Using the unnamed code and r2SCAN, we obtained the density, volume per atom and band gap of 19 crystals that contain arsenic, listed in the table that follows. The mean atomic mass in the table is not a calculated quantity. It follows directly from the chemical formula.

| crystal | structure | density (g/cm³) | volume per atom (Å³) | band gap (eV) | mean atomic mass (u) |
|---|---|---|---|---|---|
| In3Sb2As | P3m1 | 5.6 | 32.96 | 0.0 | 110 |
| NaScBi2As2 | Pmm2 | 6.8 | 25.85 | 0.0 | 106 |
| Zn2Pb2As3P | R3m | 6.4 | 25.88 | 0.0 | 100 |
| Sn3As4 | P6_3/m | 4.7 | 32.91 | 0.0 | 94 |
| In5As4N | R3m | 5.7 | 25.76 | 0.0 | 89 |
| In5As3N2 | R3m | 6.0 | 22.91 | 0.0 | 83 |
| Ca3Ag3SbAs2 | P-62m | 5.9 | 22.45 | 0.0 | 79 |
| AlGaSbAs | Cm | 4.7 | 25.85 | 0.7 | 73 |
| Al3InAs4 | I-42m | 4.3 | 24.11 | 1.9 | 62 |
| Al2Ga3InAs4P2 | P1 | 4.5 | 22.80 | 1.5 | 62 |
| ZnGeAsP | P-4 | 4.8 | 21.17 | 1.2 | 61 |
| Al2GaSbAsP | P1 | 4.1 | 23.91 | 1.5 | 59 |
| SrMg2As2 | P-3m1 | 3.8 | 25.03 | 1.7 | 57 |
| Ga3AsN2 | Cmc2_1 | 6.0 | 14.37 | 1.8 | 52 |
| AlAs | Pa-3 | 4.0 | 21.17 | 0.8 | 51 |
| In2B3As2P3 | R3m | 4.8 | 17.50 | 0.0 | 50 |
| Al2GaAsP2 | Imm2 | 3.4 | 21.23 | 1.8 | 43 |
| K2Li2AsBr | R3m | 2.0 | 33.61 | 0.7 | 41 |
| Li2AsCl | P-6m2 | 2.7 | 18.87 | 0.0 | 31 |

Of all the entries, NaScBi2As2 reaches the highest density (6.8 g/cm³), while K2Li2AsBr has the lowest density (2.0 g/cm³). Broadly, where the mean atomic mass is higher, the density is higher too. Sn3As4 and Ga3AsN2 run against this pattern. Sn3As4 has the higher mean atomic mass (94 u vs. 52 u), and still its density, 4.7 g/cm³, is lower than the 6.0 g/cm³ found for Ga3AsN2. Comparing Sn3As4 with Ga3AsN2, the first has heavier atoms but still the lower density. This follows from the room its atoms occupy, 32.91 Å³ per atom rather than 14.37 Å³. The tendency also fails for Al3InAs4 compared with In2B3As2P3. The mean atomic mass of Al3InAs4 is higher (62 u against 50 u), and yet its density is lower than that of In2B3As2P3 (4.3 g/cm³ against 4.8 g/cm³). What makes Al3InAs4 less dense than In2B3As2P3, even with its heavier atoms, is the space each atom takes up: 24.11 Å³, against 17.50 Å³. Splitting the table, we find a mean density of 5.9 g/cm³ for the 3 crystals that contain nitrogen and of 4.5 g/cm³ for all others. For Ga3AsN2 and AlAs the mean atomic mass is nearly the same, 52 u and 51 u, whereas the density differs clearly: 6.0 g/cm³ for Ga3AsN2 and 4.0 g/cm³ for AlAs.